# Calculated band gap and electron affinity for films that contain hafnium

Collected here are 10 films that contain hafnium together with their band gap and electron affinity, as calculated in the unnamed plane-wave code with r2SCAN.

| crystal | crystal structure | film | band gap (eV) | electron affinity (eV) |
|---|---|---|---|---|
| ThHfSi2O8(100) | I-4m2 | 6.9 Å | 4.60 | 2.724 |
| SrHfO3(001) | Pnma | 11.5 Å | 4.26 | 1.744 |
| ScHfTaO6(100) | P4_2nm | 9.6 Å | 4.16 | 3.926 |
| Sr2HfSnO6(100) | I4/m | 11.5 Å | 3.31 | 2.989 |
| HfO2(100) | P4_2/nmc | 5.3 Å | 3.10 | 1.838 |
| Sr2HfSiO6(110) | Fm-3m | 5.5 Å | 2.02 | 2.836 |
| Hf2CN4(11-20) | P-3m1 | 3.5 Å | 1.91 | 3.069 |
| HfCu2Se3(110) | C2/m | 7.5 Å | 1.32 | 4.081 |
| HfTe2(001) | Fd-3m | 5.6 Å | 0.80 | 4.501 |
| HfNiGe(110) | half-Heusler | 8.2 Å | 0.18 | 3.975 |

The electron affinity and the band gap largely run against each other: a larger electron affinity usually comes with a smaller band gap. Not every pair fits, however. Compared with Sr2HfSiO6(110), ScHfTaO6(100) has the larger electron affinity, 3.926 eV against 2.836 eV, and still its band gap of 4.16 eV is larger than the 2.02 eV of Sr2HfSiO6(110). The largest electron affinity belongs to HfTe2(001) (4.501 eV) and the smallest to SrHfO3(001) (1.744 eV). The comparison of ScHfTaO6(100) with HfNiGe(110) shows that a similar electron affinity (3.926 eV and 3.975 eV) does not imply a similar band gap (4.16 eV and 0.18 eV). The mean electron affinity is 2.676 eV for the 6 crystals that contain oxygen and 3.907 eV for those that do not.